The table below covers 13 films that contain gallium and gives the surface energy and mean nearest-neighbour distance of each. PET-OMat-S calculations in UPET supply every value.

```
crystal,crystal structure,film,surface energy (J/m²),mean nearest-neighbour distance (Å)
Ti2Ga(10-10),P6_3/mmc,7.8 Å,1.977,2.61
GaN(110),zinc blende,8.1 Å,1.749,1.92
TaAlGa2(100),I-4m2,3.8 Å,1.575,2.65
Ga4Ni3(001),C2/m,13.9 Å,1.071,2.41
MgGaAu2(10-10),P6_3/mmc,11.4 Å,1.056,2.68
AlGaCu(110),half-Heusler,6.1 Å,1.053,2.50
Al2GaAsN2(100),I-4m2,10.1 Å,0.711,2.00
AlGaIn2P4(11-20),P3m1,6.1 Å,0.601,2.42
Ga3In2SbAs4(010),Cm,6.3 Å,0.485,2.54
Ga2InAs2P(11-20),P3m1,10.3 Å,0.467,2.47
Ga2S3(010),Cc,9.8 Å,0.405,2.25
GaInAs2(11-20),P3m1,10.3 Å,0.387,2.53
GaCuSe2(110),I-42d,5.9 Å,0.301,2.39
```

Knowing the mean nearest-neighbour distance of a crystal here tells little about its surface energy. The mean surface energy is 0.485 J/m² among the 4 crystals that contain indium and 1.100 J/m² among the others. Ga4Ni3(001) and GaCuSe2(110) have nearly the same mean nearest-neighbour distance (2.41 Å and 2.39 Å) but clearly different surface energies (1.071 J/m² and 0.301 J/m²).